### Crystals that contain tantalum: density and mean nearest-neighbour distance

We calculated the density and mean nearest-neighbour distance of 6 crystals that contain tantalum. The method was BLYP, and the program was VASP 6.6.1. The column for mean atomic mass needs no calculation. The formula of each crystal determines it.

```
crystal	structure	mean atomic mass (u)	density (g/cm³)	mean nearest-neighbour distance (Å)
TaC	rock salt	96.48	13.767	2.2661
ZrTa3C4	Cmmm	85.26	11.764	2.2727
TaSiAs	P4/nmm	94.65	9.105	2.6663
LiTaO3	R3c	47.18	7.026	1.9687
NaTaO3	R3c	50.39	6.679	2.0586
KTaO3	cubic perovskite	53.61	6.627	2.2008
```

Of all crystals listed, TaSiAs has the largest mean nearest-neighbour distance (2.6663 Å). LiTaO3 has the smallest mean nearest-neighbour distance (1.9687 Å). The mean nearest-neighbour distance generally increases with the mean atomic mass. This holds for most, though not necessarily all, of the crystals. TaC and ZrTa3C4 run against this trend. TaC has the higher mean atomic mass (96.48 u against 85.26 u). Yet its mean nearest-neighbour distance is smaller, at 2.2661 Å against 2.2727 Å.